## Computed mean nearest-neighbour distance, ionisation energy and surface energy of selected films that contain oxygen

This table covers 7 films that contain oxygen. For each of them it gives the mean nearest-neighbour distance, ionisation energy and surface energy. The values come from PBE+D3(BJ) calculations run in SIESTA.

```
crystal        crystal structure    film  mean nearest-neighbour distance (Å)  ionisation energy (eV)  surface energy (J/m²)
Li2SO4(100)               P2_1/c   8.1 Å                               1.6276                     7.2                  0.486
MgZnO2(10-10)               R-3m   4.3 Å                               1.9200                     3.6                  2.612
Li2O(110)           antifluorite  14.7 Å                               1.9636                     4.9                  1.636
GaInO3(0001)                 R-3   9.4 Å                               2.0141                     6.5                  1.355
Ag2O(111)                  Pn-3m   8.3 Å                               2.0874                     5.0                  0.824
CaO(001)               rock salt  11.9 Å                               2.3709                     3.6                  1.115
BaBiBrO2(100)               I4mm   4.1 Å                               2.4718                     5.3                  0.597
```

The highest surface energy in the table belongs to MgZnO2(10-10), with 2.612 J/m². The lowest belongs to Li2SO4(100), with 0.486 J/m². The ionisation energy and the surface energy tend to move in opposite directions. This holds for most entries. An exception appears with GaInO3(0001) and Ag2O(111). With 6.5 eV, GaInO3(0001) has the higher ionisation energy, while Ag2O(111) has 5.0 eV. The surface energy of GaInO3(0001), 1.355 J/m², is higher than the 0.824 J/m² of Ag2O(111).